The table below lists the work function, density of states near the Fermi level and energy above the bulk of 12 single layers, all calculated with r2SCAN+D3(BJ) in GPAW.

```
crystal,work function (eV),DOS within 0.2 eV of the Fermi level (states/eV per atom),energy above the bulk (J/m²)
VSe2,5.136,0.8,0.46
NbWTe4,5.085,0.6,0.48
PtTe,4.737,0.5,0.78
ReWS4,4.409,0.5,0.49
HfTaTe2S2,4.649,0.5,0.40
NbWSe4,5.490,0.5,0.47
VWS4,5.989,0.4,0.49
NbWS4,6.073,0.4,0.46
In2Te3,5.606,0.3,0.35
ReWMo2S8,4.219,0.3,0.44
TaWMoS6,5.902,0.3,0.48
WTe2,4.622,0.1,0.41
```

Of all entries, ReWMo2S8 has the smallest work function at 4.219 eV, whereas NbWS4 reaches 6.073 eV, the largest work function listed. Here the energy above the bulk and the work function appear to be largely unrelated.